### Calculated density and volume per atom for crystals of space group Fm-3m

For 12 crystals of space group Fm-3m, the density and volume per atom were calculated with MACE-MPA-0+D3(BJ). The calculations were done in MACE. The table shows the results. The mean atomic mass depends only on the chemical formula. It is therefore not a calculated property.

| crystal | density (g/cm³) | mean atomic mass (u) | volume per atom (Å³) |
|---|---|---|---|
| BaTi2PbO6 | 7.07 | 53.6 | 12.6 |
| Sr2ZrTiO6 | 5.15 | 41.0 | 13.2 |
| RbKMg2F6 | 3.60 | 28.7 | 13.3 |
| La2ZrZnO6 | 6.60 | 53.0 | 13.3 |
| BaCaZr2O6 | 5.16 | 45.6 | 14.7 |
| Ba2BiSbO6 | 7.23 | 70.1 | 16.1 |
| Ba2LaSbO6 | 6.40 | 63.1 | 16.4 |
| Cs2SiF6 | 3.72 | 45.3 | 20.2 |
| K2CuBiBr6 | 4.26 | 83.0 | 32.4 |
| Rb2TeBr6 | 4.08 | 86.4 | 35.2 |
| Cs2SnBr6 | 4.44 | 96.0 | 35.9 |
| K2CuBiI6 | 4.62 | 111.2 | 39.9 |

In most cases, a higher mean atomic mass goes with a larger volume per atom. One exception can be seen when BaTi2PbO6 is compared with Cs2SiF6. BaTi2PbO6 has the higher mean atomic mass, 53.6 u against 45.3 u. But its volume per atom is smaller, 12.6 Å³ against 20.2 Å³. The 3 crystals that contain bromine have a mean volume per atom of 34.5 Å³. The other crystals have a mean volume per atom of 17.7 Å³.